## Crystals that contain sulfur and their effective hole mass, effective electron mass and band gap

The effective hole mass, effective electron mass and band gap of 9 crystals that contain sulfur were calculated with LDA in VASP, and the results are collected in the following table. The calculations were performed on structures relaxed beforehand with PBEsol. Of the quantities in the table, the mean atomic mass alone is fixed by the formula and is not a calculated result.

| crystal | structure | hole mass (mₑ) | electron mass (mₑ) | band gap (eV) | mean atomic mass (u) |
|---|---|---|---|---|---|
| Ba2Hf7S16 | R-3 | 1.2 | 1.638 | 1.4 | 81.5 |
| CaPbS2 | R-3m | 0.3 | 0.254 | 1.5 | 77.8 |
| MgZn3Hg2S6 | Cm | 0.4 | 0.128 | 0.8 | 67.8 |
| Y4S5O | P2_12_12 | 1.0 | 2.117 | 2.1 | 53.2 |
| Li8Te3S | Pm-3m | 0.5 | 0.344 | 2.2 | 39.2 |
| GeSO3 | P2_1/m | 1.5 | 0.781 | 3.1 | 30.5 |
| LiScS2 | R-3m | 0.5 | 0.524 | 1.3 | 29.0 |
| Li8TeS3 | Pm-3m | 0.6 | 0.387 | 2.3 | 23.3 |
| ZnH4SN2 | P2_1 | 0.7 | 0.621 | 3.0 | 16.2 |

Y4S5O and MgZn3Hg2S6 mark the two ends of the effective electron mass range, at 2.117 mₑ and 0.128 mₑ respectively. A larger effective electron mass is, for most entries, accompanied by a larger effective hole mass. This does not apply to every pair. Y4S5O has a larger effective electron mass than GeSO3 (2.117 mₑ and 0.781 mₑ) and nevertheless a smaller effective hole mass (1.0 mₑ and 1.5 mₑ).